We calculated the volume per atom, density and formation energy of 9 crystals that contain silicon. The method was PBEsol, and the program was CP2K 2026.2.

```
crystal             volume per atom (Å³)  density (g/cm³)  formation energy (eV/atom)
Ta3Si4Ge2C5 (Cm)                    12.4            8.226                       0.068
V3Si (Pm-3n)                        12.7            5.926                      −0.514
HfW2Si6 (C2/m)                      14.3            9.218                      −0.413
ScCu2Si2 (I4/mmm)                   14.3            5.284                      −0.560
TaWSi3Ge (P4mm)                     14.4           10.029                      −0.356
HfSiGeSn3N8 (Pm)                    15.1            5.877                      −0.289
ZrSi2SnC2 (Imm2)                    15.7            5.110                       0.210
RuSi (zinc blende)                  18.5            5.800                       0.392
Si2GeSn (Pm)                        24.7            4.153                       0.107
```

Crystals with a larger volume per atom mostly have a higher formation energy as well. There are exceptions. Compare HfW2Si6 and Ta3Si4Ge2C5: volume per atom 14.3 Å³ and 12.4 Å³, formation energy −0.413 eV/atom and 0.068 eV/atom. Here the crystal with the larger volume per atom has the lower formation energy, against the trend. Si2GeSn has the largest volume per atom in the table, 24.7 Å³. Ta3Si4Ge2C5 has the smallest, 12.4 Å³.